The net spin moment per atom, density of states near the Fermi level and degree of spin polarisation near the Fermi level of 12 crystals of three elements were calculated with PBE by means of GPAW 26.7.0. The values are reported in the table below. The crystal structures had been relaxed beforehand with PBEsol. The column of mean atomic masses is derived from the formulae and does not depend on the calculations.

```
crystal,net moment per atom (μB),DOS within 0.2 eV of the Fermi level (states/eV per atom),mean atomic mass (u),degree of spin polarisation (%)
Ti3CrN4 (Pm-3m),0.29,0.382,31.45,6.54
Nb2CoCu (P4/mmm),0.43,0.739,77.07,7.41
Co2NiIr (P2_1/m),0.97,1.250,92.19,21.53
CaMn2S3 (P-3m1),1.62,0.351,41.02,38.36
GaFe2Co3 (P4/mmm),1.57,0.545,59.70,38.43
VBiSe4 (Cmmm),0.12,0.731,95.97,38.74
MnAlGe (P4/nmm),0.60,0.504,51.52,39.92
TaCrS4 (Cmmm),0.45,0.382,60.20,49.26
CoNiPt2 (I-4m2),0.80,1.154,126.95,55.45
CoPdPt (P3m1),0.85,1.034,120.14,64.20
FeCo2Pd (Pmm2),1.59,0.916,70.03,68.77
SrTi3O6 (R32),0.20,0.498,32.72,90.10
```

Of all entries, the density of states near the Fermi level of Co2NiIr is the highest, with 1.250 states/eV per atom. The density of states near the Fermi level of CaMn2S3 is the lowest, with 0.351 states/eV per atom. The mean atomic mass and the density of states near the Fermi level are broadly related in the same sense, a higher mean atomic mass usually going with a higher density of states near the Fermi level.

The tendency does not hold for VBiSe4 and FeCo2Pd. Here VBiSe4 has the higher mean atomic mass (95.97 u, against 70.03 u for FeCo2Pd), but its density of states near the Fermi level, 0.731 states/eV per atom, is lower than the 0.916 states/eV per atom found for FeCo2Pd. TaCrS4 and MnAlGe constitute a further case in which the tendency is not obeyed. Despite the higher mean atomic mass of TaCrS4 (60.20 u, as against 51.52 u), the density of states near the Fermi level calculated for TaCrS4, 0.382 states/eV per atom, is lower than the 0.504 states/eV per atom of MnAlGe. When the 6 crystals that contain cobalt are taken separately, their densities of states near the Fermi level average 0.940 states/eV per atom. The other crystals average 0.475 states/eV per atom.